The table lists the mean nearest-neighbour distance and elastic constant C13 of 9 crystals of three elements, calculated with MACE-MPA-0 in MACE.

| crystal | structure | mean nearest-neighbour distance (Å) | C13 (GPa) |
|---|---|---|---|
| MgCu5O6 | P3m1 | 1.9588 | 102.7 |
| BeSnSe2 | R-3m | 2.6333 | 45.8 |
| Mg5Se2S3 | R3m | 2.5013 | 34.2 |
| Co3PdPt2 | P3m1 | 2.5763 | 133.6 |
| MgSiO3 | R-3 | 1.8293 | 74.8 |
| MnPtTe2 | P-3m1 | 2.8400 | 44.8 |
| ZnHg2S3 | P3m1 | 2.4722 | 35.8 |
| TiPbN2 | R-3m | 2.2708 | 77.2 |
| ZrTa2Si3 | P-3m1 | 2.5763 | 102.7 |

The mean nearest-neighbour distance does not follow the elastic constant C13 in any recognisable way within this table.